The table below lists the shear modulus, density, band gap and Poisson's ratio of 8 crystals that contain calcium, as they were calculated with PBE+D3(BJ) in the unnamed plane-wave code.

| crystal | structure | shear modulus (GPa) | density (g/cm³) | band gap (eV) | Poisson's ratio |
|---|---|---|---|---|---|
| CaMg3Cl8 | C2/m | 11.4 | 2.331 | 5.270 | 0.262 |
| CaCl2 | CdI2 type | 9.3 | 2.232 | 5.215 | 0.268 |
| Ca3MgCl8 | C2/m | 10.0 | 2.263 | 4.898 | 0.266 |
| CaCdCl4 | P2/m | 9.1 | 3.099 | 3.791 | 0.285 |
| CaCdBr4 | P2/m | 8.4 | 4.294 | 3.018 | 0.284 |
| CaPb3I8 | P-3m1 | 7.1 | 5.617 | 2.643 | 0.281 |
| CaCdI4 | P2/m | 8.0 | 4.892 | 2.293 | 0.278 |
| CaAsTe3 | R-3 | 11.2 | 5.064 | 0.808 | 0.208 |

In most cases, a crystal with a larger band gap than another had a lower density. This did not hold for CaMg3Cl8 and CaCl2. The band gap of CaMg3Cl8 was larger (5.270 eV against 5.215 eV), while its density was higher (2.331 g/cm³ against 2.232 g/cm³). Among the crystals of the table, CaMg3Cl8 had the largest band gap, at 5.270 eV, and CaAsTe3 the smallest, at 0.808 eV.